This table holds calculated electron affinity and ionisation energy for 14 films with (11-20) faces that contain carbon. I ran the calculations in Quantum ESPRESSO 7.5 at the PBEsol level.

| crystal | crystal structure | film | electron affinity (eV) | ionisation energy (eV) |
|---|---|---|---|---|
| In2TeC(11-20) | R3m | 5.9 Å | 4.32 | 4.66 |
| Ga4C3(11-20) | R-3m | 6.7 Å | 3.42 | 4.22 |
| SiC3(11-20) | R3m | 5.6 Å | 4.67 | 5.11 |
| HfSiC2(11-20) | R3m | 11.5 Å | 3.16 | 3.65 |
| Y4TeSeC2(11-20) | – | 7 Å, Te at the surface | 3.00 | 3.66 |
| Si3Ge5C2(11-20) | R3m | 3.6 Å | 4.64 | 4.66 |
| Al2CS(11-20) | R3m | 6.8 Å | 4.11 | 4.23 |
| Al2CO(11-20) | R3m | 8.1 Å | 4.77 | 4.90 |
| NbGaC2(11-20) | P-3m1 | 3.5 Å | 4.57 | 4.64 |
| SnC(11-20) | P3m1 | 3.5 Å | 3.88 | 4.08 |
| SiPbC2(11-20) | P3m1 | 6.8 Å | 4.75 | 5.00 |
| Si2C(11-20) | P3m1 | 6.4 Å | 4.89 | 4.96 |
| Si3C(11-20) | P3m1 | 6.7 Å | 4.59 | 4.74 |
| Si4GeC(11-20) | P3m1 | 3.6 Å | 4.47 | 4.99 |

In this table the largest electron affinity belongs to Si2C(11-20), with 4.89 eV, and the smallest electron affinity to Y4TeSeC2(11-20), with 3.00 eV. Crystals with a larger electron affinity mostly have a higher ionisation energy as well. I note Si3Ge5C2(11-20) and Si4GeC(11-20) as one departure from the rule. The electron affinity of Si3Ge5C2(11-20) (4.64 eV) is larger than that of Si4GeC(11-20) (4.47 eV), and still its ionisation energy, 4.66 eV, is lower than 4.99 eV.